**Calculated volume per atom, formation energy and density for crystals of space group P-6m2**

The table below lists the volume per atom, formation energy and density of 9 crystals of space group P-6m2, calculated with PBEsol in VASP 6.6.1. The mean atomic mass follows from the formula alone and is not computed.

| crystal | volume per atom (Å³) | formation energy (eV/atom) | density (g/cm³) | mean atomic mass (u) |
|---|---|---|---|---|
| ScTaCO | 11.32 | −1.57 | 9.316 | 63.48 |
| ZnIn2SnO6 | 12.74 | −1.49 | 6.644 | 50.97 |
| TaV2N3 | 9.20 | −1.33 | 9.769 | 54.14 |
| V4P2O | 12.70 | −0.89 | 5.262 | 40.24 |
| WMo7N8 | 9.86 | −0.62 | 10.188 | 60.47 |
| CuPt3 | 14.29 | −0.04 | 18.842 | 162.20 |
| TaVPC | 15.17 | 0.04 | 7.523 | 68.72 |
| CaMg14Nb | 22.66 | 0.10 | 2.167 | 29.58 |
| Si5C | 16.51 | 0.27 | 2.556 | 25.41 |

- At one end of the volume per atom range stands CaMg14Nb with 22.66 Å³. At the other end stands TaV2N3 with 9.20 Å³.
- The volume per atom and the formation energy tend to rise together: where the volume per atom is larger, the formation energy is usually higher too.
- An exception: ZnIn2SnO6 has a larger volume per atom than WMo7N8 (12.74 Å³ and 9.86 Å³), but the formation energy of ZnIn2SnO6, −1.49 eV/atom, is lower than that of WMo7N8, −0.62 eV/atom.